Longitudinal speed of sound, transverse speed of sound, shear modulus and density of crystals that contain oxygen

UPET 0.3.1 calculations at the PET-OMAD-S+D3(BJ) level were carried out for 12 crystals that contain oxygen, and the resulting longitudinal speed of sound, transverse speed of sound, shear modulus and density are tabulated below.

| crystal | structure | longitudinal speed of sound (km/s) | transverse speed of sound (km/s) | shear modulus (GPa) | density (g/cm³) |
|---|---|---|---|---|---|
| Na3LiVInO6 | P1 | 4.34 | 2.0 | 12.87 | 3.36 |
| Li2VBiO6 | R3 | 4.89 | 2.8 | 44.59 | 5.85 |
| NaInW2O8 | P2 | 4.95 | 2.5 | 44.95 | 7.34 |
| LaOF | R-3m | 6.22 | 3.8 | 84.90 | 6.00 |
| Ta3SbO10 | Pm | 6.36 | 3.0 | 64.47 | 7.16 |
| LiTaO3 | P4/mbm | 6.51 | 3.8 | 102.75 | 7.06 |
| Ba2TiSnO6 | Fm-3m | 6.68 | 3.9 | 104.59 | 6.85 |
| TiSnO4 | Cmmm | 7.06 | 3.1 | 55.76 | 5.75 |
| ZrO2 | P4_2/nmc | 7.07 | 3.8 | 91.53 | 6.28 |
| KTaO3 | cubic perovskite | 7.16 | 4.2 | 124.56 | 7.14 |
| GeSnO4 | Cmmm | 7.23 | 3.9 | 99.14 | 6.65 |
| LaOF | half-Heusler | 8.42 | 5.1 | 161.35 | 6.10 |

The longitudinal speed of sound ranges from 4.34 km/s for Na3LiVInO6 to 8.42 km/s for LaOF (half-Heusler). Where the longitudinal speed of sound is higher, the transverse speed of sound is, as a rule, higher too. This tendency is not followed by TiSnO4 and LaOF (R-3m). Although TiSnO4 has the higher longitudinal speed of sound (7.06 km/s against 6.22 km/s), its transverse speed of sound is lower (3.1 km/s against 3.8 km/s). A further exception is given by ZrO2 and Ba2TiSnO6. The longitudinal speed of sound of ZrO2 (7.07 km/s) is higher than that of Ba2TiSnO6 (6.68 km/s), yet the transverse speed of sound of ZrO2 (3.8 km/s) is lower than that of Ba2TiSnO6 (3.9 km/s). A mean longitudinal speed of sound of 5.25 km/s is found for the 3 crystals that contain lithium, compared with 6.79 km/s for the remainder.